Densities of states near the Fermi level of crystals that contain silicon

We take 16 crystals that contain silicon and compare their densities of states near the Fermi level, calculated with PBEsol using GPAW. Mean atomic mass is read off the composition, so it is not a result of the runs.

<table>
<tr><th>crystal</th><th>structure</th><th>mean atomic mass (u)</th><th>DOS within 0.2 eV of the Fermi level (states/eV per atom)</th></tr>
<tr><td>TiNiSi2</td><td>Pmmn</td><td>41</td><td>0.33</td></tr>
<tr><td>Ti3VSi3Ge</td><td>Pm</td><td>44</td><td>0.54</td></tr>
<tr><td>CaCu2Si2</td><td>I4/mmm</td><td>45</td><td>0.30</td></tr>
<tr><td>MnFe2Si</td><td>Heusler</td><td>49</td><td>1.00</td></tr>
<tr><td>VNiSiGe</td><td>Pm</td><td>53</td><td>0.46</td></tr>
<tr><td>Ti3WSi4</td><td>Pm</td><td>55</td><td>0.57</td></tr>
<tr><td>HfSiS4</td><td>Cmmm</td><td>56</td><td>0.12</td></tr>
<tr><td>NbNi2PtSi4</td><td>Pm</td><td>65</td><td>0.42</td></tr>
<tr><td>Zr2SiAs</td><td>Pmn2_1</td><td>71</td><td>0.44</td></tr>
<tr><td>SiSn</td><td>Ama2</td><td>73</td><td>0.10</td></tr>
<tr><td>Ti2Ta2Si3Ge</td><td>Pm</td><td>77</td><td>0.44</td></tr>
<tr><td>Zr6SiSnB</td><td>P-6</td><td>78</td><td>0.72</td></tr>
<tr><td>ZrPtSi2Ge2</td><td>C2</td><td>81</td><td>0.51</td></tr>
<tr><td>Zr2HfTaSi4</td><td>Pmmm</td><td>82</td><td>0.50</td></tr>
<tr><td>TaNbSiGe</td><td>Pmm2</td><td>94</td><td>0.38</td></tr>
<tr><td>SiGe4Pb3</td><td>P3m1</td><td>118</td><td>0.15</td></tr>
</table>

Looking at density of states near the Fermi level, the range runs from 0.10 states/eV per atom for SiSn up to 1.00 states/eV per atom for MnFe2Si. Sorting by density of states near the Fermi level does not put the mean atomic mass in any recognisable order.